### Results for crystals that contain germanium: volume per atom and density

The table below lists the volume per atom and density of 9 crystals that contain germanium, which I calculated with PBEsol in GPAW. One column differs from the others: the mean atomic mass is given by the formula, not by the calculations.

```
crystal     structure  volume per atom (Å³)  density (g/cm³)  mean atomic mass (u)
SiGeO4             P1                17.973            2.536                  27.5
Si3Ge3Sn2          Cm                24.329            4.603                  67.4
Si3Ge5             P1                19.783            4.694                  55.9
Ge7Sn            P3m1                24.317            5.353                  78.4
Ge4SnPb          P3m1                27.589            6.184                 102.7
SrCo2Ge2       I4/mmm                16.987            6.857                  70.1
Be2GaCo4Ge       R-3m                10.147            8.103                  49.5
NbW3Si3Ge        Pmm2                14.980           11.103                 100.2
Ta3V3GaGe          R3                15.132           11.495                 104.8
```

If I compare two crystals from the table, the one with the higher density more often than not has the smaller volume per atom. Not every pair fits. For Ge4SnPb and SiGeO4 the density is 6.184 g/cm³ and 2.536 g/cm³, the volume per atom 27.589 Å³ and 17.973 Å³, so Ge4SnPb has the larger volume per atom in spite of its higher density. I find Ge4SnPb denser than SiGeO4 even though its atoms take up more room. This follows entirely from the mean atomic mass, which is 102.7 u for Ge4SnPb and 27.5 u for SiGeO4. I find the largest volume per atom for Ge4SnPb, at 27.589 Å³, and the smallest for Be2GaCo4Ge, at 10.147 Å³. If I average the volume per atom over the 3 crystals that contain tin, I get 25.412 Å³. For the rest the mean is 15.834 Å³.